# Point defects in crystals that contain cobalt, calculated density of states near the Fermi level, maximum shift of a host atom, outward shift of the neighbours and defect formation energy

For 17 point defects in crystals that contain cobalt, unnamed-code calculations at the r2SCAN level give the density of states near the Fermi level, maximum shift of a host atom, outward shift of the neighbours and defect formation energy shown below.

\begin{tabular}{lrrrrrr}
\hline
crystal & crystal structure & defect & DOS within 0.4 eV of the Fermi level (states/eV per atom) & max. shift of a host atom (Å) & mean outward shift of neighbours (Å) & defect formation energy (eV) \\
\hline
Al2CoNi & P2\_1 & Ni-on-Co antisite, cell of 32 atoms & 0.6 & 0.022 & 0.0 & -0.636 \\
Co3PtSi3Ge & R3 & Co-on-Pt antisite, cell of 32 atoms & 0.3 & 0.120 & -0.1 & -0.551 \\
Al8CoCuRu2 & P4/mmm & Cu-on-Al antisite, cell of 24 atoms & 0.3 & 0.135 & 0.0 & 0.695 \\
Co3NiSi8 & Cmmm & Ni-on-Si antisite (next to 2 Co and 2 Ni), cell of 24 atoms & 0.4 & 0.034 & 0.0 & 1.258 \\
Al5Co4Pt & P4/mmm & Co vacancy (site 2 of 2), cell of 39 atoms & 0.4 & 0.104 & 0.0 & 1.317 \\
Al6CoNi3Ru2 & Cmmm & Al-on-Ni antisite (8-fold site), cell of 36 atoms & 0.4 & 0.112 & 0.1 & 1.437 \\
Al4Co2CuRu & I4/mmm & Ru vacancy, cell of 31 atoms & 0.4 & 0.034 & 0.0 & 1.558 \\
NbAlCo2 & Heusler & Co-on-Nb antisite, cell of 32 atoms & 0.3 & 0.066 & -0.1 & 1.611 \\
VAlCo2 & Heusler & Co vacancy, cell of 31 atoms & 0.4 & 0.070 & -0.1 & 2.027 \\
Co3PdSi8 & Cmmm & Si vacancy (next to 4 Co and 6 Si), cell of 23 atoms & 0.4 & 0.080 & 0.0 & 2.622 \\
VCoNiSi3 & R3m & Si-on-Co antisite (next to 7 Si and 1 V), cell of 36 atoms & 0.5 & 0.191 & 0.1 & 2.706 \\
Ti3Co3SiGe2 & P-6 & Ge vacancy (next to 3 Co and 6 Ti), cell of 26 atoms & 0.6 & 0.260 & -0.2 & 3.092 \\
HfCoNiSi2 & C2/m & Co-on-Hf antisite, cell of 30 atoms & 0.5 & 0.055 & 0.0 & 3.381 \\
CoNiSi4 & R-3m & Si-on-Ni antisite, cell of 24 atoms & 0.2 & 0.097 & 0.1 & 3.461 \\
GaFe3Co4 & P4/mmm & Fe vacancy (site 3 of 3), cell of 31 atoms & 0.5 & 0.031 & 0.0 & 3.539 \\
Ta4Co3 & P6/mmm & Ta vacancy (15-fold site), cell of 27 atoms & 0.9 & 0.147 & 0.0 & 3.631 \\
Ti2CoNiSi8 & Cmmm & Si-on-Ti antisite, cell of 24 atoms & 0.4 & 0.028 & 0.0 & 3.938 \\
\hline
\end{tabular}

The maximum shift of a host atom is largest for the Ge vacancy in Ti3Co3SiGe2, at 0.260 Å, and smallest for the Ni-on-Co antisite in Al2CoNi, at 0.022 Å. No clear link between defect formation energy and maximum shift of a host atom appears here. Each defect is neutral, and its energy refers to exchange of atoms with the pure elements.